Band gap, formation energy, volume per atom and density across crystals that contain magnesium

The table below lists the band gap, formation energy, volume per atom and density of 7 crystals that contain magnesium, all calculated with revPBE in SIESTA. Keep in mind that revPBE usually gives band gaps below the measured ones.

| crystal | band gap (eV) | formation energy (eV/atom) | volume per atom (Å³) | density (g/cm³) |
|---|---|---|---|---|
| Mg3CdO4 (Pm-3m) | 1.094 | -2.212 | 11.280 | 4.588 |
| MgTi2O4 (Cmcm) | 0.000 | -2.737 | 10.208 | 4.277 |
| Lu2MgC2 (P-3m1) | 0.000 | -0.036 | 15.666 | 8.443 |
| Mg8GeSn3 (Pm-3m) | 0.000 | -0.177 | 25.960 | 3.322 |
| MgSc2C2 (P-3m1) | 0.000 | -0.171 | 13.784 | 3.331 |
| Mg3Cd2Te3Se2 (Cm) | 1.448 | -0.813 | 33.084 | 4.208 |
| MgZnSi2O6 (Cm) | 3.103 | -2.135 | 10.005 | 4.014 |

Formation energy and density show no clear connection in this set of crystals.